A table of gap between filled and empty levels, maximum shift of a host atom, outward shift of the neighbours and defect formation energy for point defects in crystals that contain indium

The gap between filled and empty levels, maximum shift of a host atom, outward shift of the neighbours and defect formation energy given below for 7 point defects in crystals that contain indium come from calculations with PBEsol in VASP.

```
crystal     crystal structure                                                      defect  gap between filled and empty levels (eV)  max. shift of a host atom (Å)  mean outward shift of neighbours (Å)  defect formation energy (eV)
Al2Ga5InN8              I-4m2           Al-on-Ga antisite (site 1 of 2), cell of 32 atoms                                       1.8                          0.046                                   0.0                         -1.73
Al2GaIn2P5               Imm2                         Al-on-In antisite, cell of 30 atoms                                       1.4                          0.150                                  -0.1                         -0.71
In3AsP2                 I-4m2                          P-on-As antisite, cell of 30 atoms                                       0.3                          0.064                                  -0.1                         -0.04
Al5InAs6                 P3m1           In-on-Al antisite (site 4 of 5), cell of 48 atoms                                       0.9                          0.147                                   0.1                          0.54
GaIn2As2P                P3m1                                 P vacancy, cell of 23 atoms                                       0.0                          1.028                                  -0.2                          2.25
Al5InSb6                   Pm                  Sb vacancy (site 4 of 6), cell of 23 atoms                                       0.0                          1.152                                  -0.2                          2.85
GaInP2                    R3m  In-on-P antisite (next to 1 Ga and 3 In), cell of 28 atoms                                       0.0                          0.280                                   0.2                          3.04
```

On the whole, crystals with a larger gap between filled and empty levels tend to have a lower defect formation energy, although the trend is not without exceptions. The In-on-Al antisite in Al5InAs6 and the P-on-As antisite in In3AsP2 go against this tendency: with a gap between filled and empty levels of 0.9 eV, the In-on-Al antisite in Al5InAs6 exceeds the P-on-As antisite in In3AsP2 (0.3 eV) in this respect, yet its defect formation energy, 0.54 eV, is higher than that of the P-on-As antisite in In3AsP2, -0.04 eV. Taken as a group, the 4 crystals that contain aluminium average 1.0 eV in gap between filled and empty levels, against 0.1 eV for all other entries. The defects here carry no charge, and their energies assume exchange of atoms with the pure elements.